### A comparison of band gap, surface energy and ionisation energy across films with (11-20) faces

The band gap, surface energy and ionisation energy shown below were computed for 9 films with (11-20) faces using PBEsol in VASP 6.6.1.

```
crystal           crystal structure    film  band gap (eV)  surface energy (J/m²)  ionisation energy (eV)
Ba2TlPCl2(11-20)              P-6m2   6.7 Å          0.195                  0.433                     2.8
GeTe(11-20)                     R3m  16.6 Å          0.549                  0.347                     4.7
Ga2PN(11-20)                    R3m   5.3 Å          0.678                  0.797                     5.2
Ga3AlAs4(11-20)                P3m1   6.0 Å          0.812                  0.679                     5.4
ZnGeO3(11-20)                   R3c  10.1 Å          1.127                  1.215                     7.0
GaIn2As3(11-20)                P3m1   4.2 Å          1.512                  0.457                     5.2
GaInP2(11-20)                  P3m1   4.0 Å          1.844                  0.548                     5.7
AlBN2(11-20)                    R3m   5.7 Å          2.638                  0.968                     5.3
HfZnO3(11-20)                   R3c   5.3 Å          2.722                  1.398                     6.6
```

- In terms of band gap, the table spans from Ba2TlPCl2(11-20), at 0.195 eV, up to HfZnO3(11-20), at 2.722 eV.
- Crystals with a higher ionisation energy tend to have a larger band gap as well.
- An example of an exception is provided by ZnGeO3(11-20) and AlBN2(11-20). The ionisation energy is higher for ZnGeO3(11-20) (7.0 eV) than for AlBN2(11-20) (5.3 eV), but the band gap is smaller for ZnGeO3(11-20), at 1.127 eV against 2.638 eV.
- A similar ionisation energy does not guarantee a similar band gap. For Ga3AlAs4(11-20) and AlBN2(11-20), the ionisation energies are 5.4 eV and 5.3 eV, while the band gaps are 0.812 eV and 2.638 eV.